For this exercise I calculated the volume per atom and density of 14 crystals that contain silver with LDA, running Quantum ESPRESSO, and collected the results in the table below. The mean atomic mass column is taken from the formula, not from the calculations.

```
crystal        structure  volume per atom (Å³)  density (g/cm³)  mean atomic mass (u)
TaAgO3              R-3c                 11.63             9.62                 67.36
La2Zr3Ag2O10      I4/mmm                 13.67             6.63                 54.54
AgBS2              I-42d                 15.28             4.97                 45.70
AgAu3         Cu3Au type                 16.38            17.71                174.69
Sc2AgRh           P4/mmm                 17.03             7.33                 75.17
CdAg           CsCl type                 17.32            10.56                110.14
Sc2CuAg           P4/mmm                 17.33             6.26                 65.33
ScAg           CsCl type                 18.50             6.86                 76.41
YInAg4             F-43m                 18.71             9.40                105.87
InAg             WC type                 19.11             9.67                111.34
NaAgCl2           P4/mmm                 19.63             4.27                 50.44
In3AgO2             R-3m                 19.99             6.71                 80.72
InCd2AgSe4         I-42m                 26.70             5.94                 95.42
Ag2Se              Pn-3m                 27.92             5.84                 98.24
```

I see a tendency for mean atomic mass and density to go up together, with some exceptions. There are exceptions, such as Ag2Se and TaAgO3: Ag2Se has the higher mean atomic mass (98.24 u against 67.36 u), yet its density is lower (5.84 g/cm³ against 9.62 g/cm³). The atoms in Ag2Se are heavier than those in TaAgO3, yet Ag2Se is less dense. The larger volume per atom accounts for this: 27.92 Å³ against 11.63 Å³, and density is simply mean atomic mass over volume per atom. Of all entries, AgAu3 has the highest density, at 17.71 g/cm³, and NaAgCl2 the lowest, at 4.27 g/cm³.